### Films with (110) faces: mean nearest-neighbour distance and surface energy

The table contains 9 films with (110) faces together with their mean nearest-neighbour distance and surface energy, which were calculated with PET-OMAD-S in UPET 0.3.1.

```
crystal       crystal structure    film  mean nearest-neighbour distance (Å)  surface energy (J/m²)
YPtSb(110)         half-Heusler   9.2 Å                                 2.72                    1.3
MoGe2(110)               I4/mmm   9.4 Å                                 2.61                    1.6
Ti2Nb5(110)                C2/m  13.5 Å                                 2.69                    2.1
TiC(110)            zinc blende   5.0 Å                                 1.98                    2.0
NaBi(110)                P4/mmm   7.3 Å                                 3.35                    0.4
InP(110)              rock salt   5.9 Å                                 2.69                    0.8
FeSi2(110)             fluorite   3.8 Å                                 2.26                    1.7
YAu(110)              CsCl type  12.7 Å                                 2.97                    0.9
Zr2CuPt(110)             P4/mmm   9.4 Å                                 2.72                    1.5
```

The largest mean nearest-neighbour distance in the table was found for NaBi(110), at 3.35 Å, while the smallest mean nearest-neighbour distance was that of TiC(110), at 1.98 Å. When the crystals were compared, those with a larger mean nearest-neighbour distance mostly had a lower surface energy.

The trend was broken by YPtSb(110) and InP(110): although the mean nearest-neighbour distance of YPtSb(110) (2.72 Å) was larger than that of InP(110) (2.69 Å), its surface energy (1.3 J/m²) was higher than that of InP(110) (0.8 J/m²). InP(110) (2.69 Å) and Zr2CuPt(110) (2.72 Å) were nearly matched in mean nearest-neighbour distance, but not in surface energy, where InP(110) had 0.8 J/m² and Zr2CuPt(110) had 1.5 J/m².